### Calculated maximum atomic spin moment and band gap of crystals of space group C2/m

Below are 6 crystals of space group C2/m with their maximum atomic spin moment and band gap, each calculated with LDA+U using VASP. We took the structures as relaxed with PBEsol and did not relax them again.

| crystal | max. spin moment of an atom (μB) | band gap (eV) |
|---|---|---|
| VO2 | 1.08 | 0.000 |
| Ti2NbMoO8 | 1.93 | 0.000 |
| Cs2CrFeCl6 | 3.71 | 0.723 |
| MnBi2Se4 | 4.43 | 0.533 |
| Mg3MnO4 | 4.55 | 2.593 |
| Ca3MnO4 | 4.58 | 2.387 |

There is a tendency for the maximum atomic spin moment and the band gap to rise together, so a larger maximum atomic spin moment usually comes with a larger band gap. One exception is MnBi2Se4, with a maximum atomic spin moment of 4.43 μB and a band gap of 0.533 eV, compared with Cs2CrFeCl6, with a maximum atomic spin moment of 3.71 μB and a band gap of 0.723 eV. Its maximum atomic spin moment is larger, but its band gap is smaller.